Band gaps computed for crystals of space group R-3m

For 9 crystals of space group R-3m we calculated the band gaps with AM05, using ABINIT, and the results are collected in the table below. All structures were relaxed with PBEsol before these calculations. The mean atomic mass needs no calculation, as it follows from the formula alone.

```
crystal  mean atomic mass (u)  band gap (eV)
Bi                     208.98            0.0
Sb                     121.76            0.0
ZrHfC2                  73.43            0.0
W4Mo                   166.26            0.0
NaTaN2                  57.99            1.2
Na2IF                   47.97            1.9
Al3NO3                  20.42            4.2
Na2ClF                  25.11            4.4
LiAlO2                  16.48            6.4
```

As a rule, though not in every case, the crystals with a larger band gap are those with a lower mean atomic mass. A counterexample is Na2ClF, whose band gap (4.4 eV) is larger than that of Al3NO3 (4.2 eV) but whose mean atomic mass (25.11 u) is higher than the value for Al3NO3 (20.42 u).